# The maximum atomic spin moment and gap between filled and empty levels of point defects in crystals that contain magnesium

Calculations with HSE06 in the unnamed code give the maximum atomic spin moment and gap between filled and empty levels for each of the 15 point defects in crystals that contain magnesium in the table. These calculations use structures that had already been relaxed with r2SCAN.

```
crystal     crystal structure                                      defect  max. spin moment of an atom (μB)  gap between filled and empty levels (eV)
MgO2                     Pa-3                  Br-doped, cell of 48 atoms                              0.59                                      3.18
NaMgBO3                  C2/c                 B vacancy, cell of 35 atoms                              0.91                                      1.96
MgZnO2                   P3m1                   P-doped, cell of 36 atoms                              0.33                                      0.00
MgCN2                    R-3m                  Sb-doped, cell of 64 atoms                              0.32                                      1.56
MgSiO3                   Cmcm                                      25% Bi                              0.43                                      1.80
MgS                    P6_3mc  Mg vacancy (site 3 of 4), cell of 63 atoms                              0.43                                      0.85
MgTa2O6              P4_2/mnm                  Ru-doped, cell of 36 atoms                              1.86                                      2.51
Mg2SiO4                Cmc2_1                  Ga-doped, cell of 42 atoms                              0.20                                      0.05
Mg2Cd3Se5               I-4m2                  Bi-doped, cell of 50 atoms                              0.31                                      0.00
MgSb2O6              P4_2/mnm                   N-doped, cell of 36 atoms                              0.71                                      3.23
MgMoO4                   C2/m                  Ag-doped, cell of 24 atoms                              0.56                                      1.77
Mg2ZnCd3O6                 Cm                  Ag-doped, cell of 24 atoms                              0.35                                      0.80
MgCu2SiS4              Pmn2_1                  Cl-doped, cell of 32 atoms                              0.28                                      1.56
Mg2HfGeO6                  R3                  Bi-doped, cell of 40 atoms                              0.19                                      1.25
Mg6NiO8                 Fm-3m         Ni-on-Mg antisite, cell of 30 atoms                              1.73                                      2.54
```

There is a general trend in the table. When the gap between filled and empty levels is larger, the maximum atomic spin moment is in most cases larger as well. Not every pair follows the tendency. Bi-doped Mg2HfGeO6 has the larger gap between filled and empty levels (1.25 eV, compared with 0.00 eV for P-doped MgZnO2), yet its maximum atomic spin moment is smaller (0.19 μB, compared with 0.33 μB).